**Maximum shift of a host atom and outward shift of the neighbours of point defects in crystals that contain indium**

The maximum shift of a host atom and outward shift of the neighbours given here for 8 point defects in crystals that contain indium are results of PBE calculations carried out with VASP.

```
crystal      crystal structure                                                                defect  max. shift of a host atom (Å)  mean outward shift of neighbours (Å)
Ga3InSb4                 P-43m                                   Ga-on-Sb antisite, cell of 32 atoms                           0.21                                  −0.2
GaInSb2                  P-4m2                                   In-on-Ga antisite, cell of 32 atoms                           0.13                                   0.1
Al2GaIn2Sb5                R3m           In-on-Sb antisite (next to 3 Al and 1 In), cell of 30 atoms                           0.11                                   0.0
In2AsP                     R3m  As vacancy, +3% biaxial strain in the (0001) plane, cell of 27 atoms                           0.34                                  −0.1
ScInN2                    R-3m                                   Sc-on-In antisite, cell of 32 atoms                           0.06                                   0.0
GaIn5P6                   P3m1                     Ga-on-In antisite (site 3 of 5), cell of 36 atoms                           0.16                                  −0.1
AlIn5N6                   P3m1                             N vacancy (site 5 of 6), cell of 35 atoms                           0.09                                  −0.1
In5Sb3As2                  R3m                            In vacancy (site 4 of 5), cell of 29 atoms                           0.55                                  −0.5
```

Where the outward shift of the neighbours is larger, the maximum shift of a host atom is usually smaller. This does not hold for the In-on-Ga antisite in GaInSb2 and the N vacancy in AlIn5N6. The outward shift of the neighbours of the In-on-Ga antisite in GaInSb2 is larger, 0.1 Å against −0.1 Å, while its maximum shift of a host atom is larger, 0.13 Å against 0.09 Å. A maximum shift of a host atom of 0.55 Å is calculated for the In vacancy in In5Sb3As2, the largest value in the table. The smallest, 0.06 Å, belongs to the Sc-on-In antisite in ScInN2.